This table records the transverse speed of sound, maximum zone-centre phonon frequency without LO shift and shear modulus obtained for 11 crystals of two elements. All values were calculated with PBE in CP2K.

| crystal | structure | transverse speed of sound (km/s) | max. phonon at Γ, no LO shift (cm⁻¹) | shear modulus (GPa) |
|---|---|---|---|---|
| AlN | wurtzite | 6.188 | 706.9 | 123 |
| FeP2 | Pnnm | 5.535 | 477.0 | 156 |
| YAl2 | cubic Laves | 3.988 | 373.5 | 62 |
| Si3Ge5 | P-43m | 3.611 | 392.4 | 54 |
| HfAl2 | cubic Laves | 3.518 | 482.2 | 92 |
| HfO2 | P4_2/mnm | 3.357 | 773.7 | 105 |
| PdRu | P4/mmm | 3.085 | 203.8 | 113 |
| LaSb | rock salt | 2.223 | 123.1 | 30 |
| InAs | zinc blende | 2.178 | 200.8 | 25 |
| InSb | wurtzite | 1.879 | 168.2 | 19 |
| PtS | P4_2/mmc | 1.869 | 458.8 | 34 |

As a tendency, the shear modulus was higher for crystals with a higher maximum zone-centre phonon frequency without LO shift. One exception was HfO2: its maximum zone-centre phonon frequency without LO shift was higher than that of FeP2 (773.7 cm⁻¹ against 477.0 cm⁻¹), yet its shear modulus was lower (105 GPa against 156 GPa).

PtS also departed from the tendency when compared with PdRu. Its maximum zone-centre phonon frequency without LO shift was higher (458.8 cm⁻¹ against 203.8 cm⁻¹), but its shear modulus was lower (34 GPa against 113 GPa). A similar maximum zone-centre phonon frequency without LO shift did not mean a similar shear modulus: FeP2 and HfAl2 had 477.0 cm⁻¹ and 482.2 cm⁻¹, yet 156 GPa and 92 GPa. The highest maximum zone-centre phonon frequency without LO shift was found for HfO2, at 773.7 cm⁻¹. The lowest maximum zone-centre phonon frequency without LO shift belonged to LaSb, at 123.1 cm⁻¹.